Computed mean nearest-neighbour distances of crystals of space group Cm

This table collects calculated mean nearest-neighbour distances for 12 crystals of space group Cm. The method throughout is PBE, and the program is VASP 6.6.1. The mean atomic mass is not a result of the calculations. It follows directly from the chemical formula.

| crystal | mean atomic mass (u) | mean nearest-neighbour distance (Å) |
|---|---|---|
| YAl3P3N | 34.6 | 2.1842 |
| Bi5Sb3Te3Se3 | 145.0 | 2.9767 |
| Ga2InBN4 | 40.1 | 1.7929 |
| Ga3In2Sb2As3 | 90.7 | 2.5782 |
| Ga8Sb3As5 | 81.1 | 2.5242 |
| Si4GeSn3 | 67.6 | 2.5030 |
| MnCoSO | 40.5 | 2.0069 |
| BiPSe4 | 92.6 | 2.4682 |
| Al2GaInN4 | 36.8 | 1.9375 |
| Al2GaBN4 | 23.8 | 1.7642 |
| Al2In3As3N2 | 65.1 | 2.2081 |
| In4SbAs2P | 95.2 | 2.6528 |

The mean nearest-neighbour distance ranges from 1.7642 Å for Al2GaBN4 to 2.9767 Å for Bi5Sb3Te3Se3. Broadly, the mean nearest-neighbour distance follows the mean atomic mass: a higher mean atomic mass mostly goes with a larger mean nearest-neighbour distance. Compare Ga2InBN4 with YAl3P3N: the mean atomic mass of Ga2InBN4 is higher (40.1 u against 34.6 u), while its mean nearest-neighbour distance is smaller (1.7929 Å against 2.1842 Å). This runs against the tendency.